In this example we consider 12 films that contain cadmium. For each of them the ionisation energy, minimum direct gap and electron affinity were calculated at the LDA level using GPAW, and the results are collected in the following table. It should be mentioned that the crystal structures were taken from an earlier relaxation with r2SCAN.

```
crystal            crystal structure    film  ionisation energy (eV)  minimum direct gap (eV)  electron affinity (eV)
Cd2HgTeS2(11-20)                P3m1   8.6 Å                     5.8                    1.060                     4.7
MgZn2CdS4(010)                    Cm   9.8 Å                     6.4                    2.250                     4.2
CdSiTeC(11-20)                   R3m   7.8 Å                     5.3                    0.687                     4.7
CdZnS2(11-20)                   P3m1   7.9 Å                     6.3                    1.960                     4.4
CdHg4S5(100)                    Imm2   8.3 Å                     5.9                    0.824                     5.1
CdSeO4(100)                   Pmn2_1  13.1 Å                     8.2                    2.315                     6.1
CdHgS2(100)                   Pca2_1  10.8 Å                     6.1                    1.024                     5.0
CdCl2(001)                      Pnnm   3.9 Å                     8.0                    3.185                     4.9
BeCdHgSe3(11-20)                P3m1   4.1 Å                     6.1                    2.074                     4.0
Cd2PCl(11-20)                   P3m1   6.4 Å                     5.6                    0.997                     4.6
CdSb(001)                       Pbca   8.5 Å                     4.8                    0.754                     4.0
Cd2HgTe2Se(11-20)               P3m1   4.5 Å                     5.5                    1.696                     3.8
```

Of the crystals in the table, CdCl2(001) has the largest minimum direct gap, 3.185 eV, and CdSiTeC(11-20) has the smallest, 0.687 eV. In most cases, a crystal whose ionisation energy is higher also has a minimum direct gap that is larger. Not every crystal fits this picture. For CdHg4S5(100) the ionisation energy is 5.9 eV, which is higher than the 5.5 eV of Cd2HgTe2Se(11-20), but for Cd2HgTe2Se(11-20) the minimum direct gap is 1.696 eV, and that of CdHg4S5(100), 0.824 eV, is smaller.